Below are the shear modulus, Debye temperature and elastic constant C33 of 13 crystals that contain zinc, each calculated with rigid-ion Morse using LAMMPS.

```json
[
  {"crystal": "Mg4ZnO5", "structure": "R-3m", "shear modulus (GPa)": 103, "elastic Debye temperature (K)": 768, "C33 (GPa)": 317.36},
  {"crystal": "CaZr2ZnO6", "structure": "P4/mmm", "shear modulus (GPa)": 95, "elastic Debye temperature (K)": 630, "C33 (GPa)": 428.68},
  {"crystal": "ScZnAlO4", "structure": "R3m", "shear modulus (GPa)": 72, "elastic Debye temperature (K)": 609, "C33 (GPa)": 292.03},
  {"crystal": "Ca4ZnO5", "structure": "I4/m", "shear modulus (GPa)": 70, "elastic Debye temperature (K)": 594, "C33 (GPa)": 263.21},
  {"crystal": "Mg2Zn2Ge3SnO12", "structure": "R3", "shear modulus (GPa)": 79, "elastic Debye temperature (K)": 569, "C33 (GPa)": 284.49},
  {"crystal": "CaZnO2", "structure": "R3m", "shear modulus (GPa)": 64, "elastic Debye temperature (K)": 528, "C33 (GPa)": 203.62},
  {"crystal": "Ca2ZnO3", "structure": "P-3m1", "shear modulus (GPa)": 54, "elastic Debye temperature (K)": 509, "C33 (GPa)": 232.85},
  {"crystal": "Mg2Zn2GeSn3O12", "structure": "R3", "shear modulus (GPa)": 68, "elastic Debye temperature (K)": 501, "C33 (GPa)": 244.62},
  {"crystal": "Mg4Zn3NiO8", "structure": "P3m1", "shear modulus (GPa)": 33, "elastic Debye temperature (K)": 415, "C33 (GPa)": 141.54},
  {"crystal": "Mg2Zn5O7", "structure": "R3m", "shear modulus (GPa)": 36, "elastic Debye temperature (K)": 398, "C33 (GPa)": 229.53},
  {"crystal": "MgZn5O6", "structure": "P3m1", "shear modulus (GPa)": 38, "elastic Debye temperature (K)": 395, "C33 (GPa)": 167.99},
  {"crystal": "Zn4SiSnO8", "structure": "I-4", "shear modulus (GPa)": 33, "elastic Debye temperature (K)": 368, "C33 (GPa)": 163.79},
  {"crystal": "CaZn5O6", "structure": "P31m", "shear modulus (GPa)": 31, "elastic Debye temperature (K)": 357, "C33 (GPa)": 146.88}
]
```

Where the Debye temperature is higher, the shear modulus is usually higher too. Mg4Zn3NiO8 and MgZn5O6 do not fit the tendency. With 415 K against 395 K, Mg4Zn3NiO8 has the higher Debye temperature, while its shear modulus of 33 GPa is lower than the 38 GPa of MgZn5O6. Of all entries, Mg4ZnO5 shows the highest Debye temperature, 768 K. At the other end is CaZn5O6, with 357 K. A calculation like this cannot tell me whether all of these crystals can be made. Some of them are known only on paper.